# The effective electron mass, formation energy and minimum direct gap of crystals of space group P-3m1 that contain nitrogen

We calculated the effective electron mass, formation energy and minimum direct gap of 7 crystals of space group P-3m1 that contain nitrogen with r2SCAN in VASP. The table reports the results.

\begin{tabular}{lrrr}
\hline
crystal & electron mass (mₑ) & formation energy (eV/atom) & minimum direct gap (eV) \\
\hline
MgZn2N2 & 0.105 & -0.36 & 0.7 \\
YIn5N6 & 0.116 & -0.30 & 0.9 \\
YGa5N6 & 0.281 & -0.41 & 1.3 \\
Sc2GaN3 & 0.420 & -1.52 & 2.4 \\
Zr2SN2 & 0.429 & -2.02 & 2.0 \\
Hf2N2O & 0.498 & -2.42 & 2.6 \\
YAl5N6 & 0.570 & -1.41 & 1.6 \\
\hline
\end{tabular}

The formation energy is highest for YIn5N6 (-0.30 eV/atom). It is lowest for Hf2N2O (-2.42 eV/atom). As a rule, a higher formation energy goes with a smaller minimum direct gap, though the rule need not hold for every pair.

The tendency does not hold for YIn5N6 and MgZn2N2. Although the formation energy is higher for YIn5N6, at -0.30 eV/atom compared with -0.36 eV/atom, its minimum direct gap of 0.9 eV is larger than the 0.7 eV of MgZn2N2. The series YAl5N6 -1.41 eV/atom, YGa5N6 -0.41 eV/atom, YIn5N6 -0.30 eV/atom replaces one element by its heavier homologues. Each replacement raises the formation energy.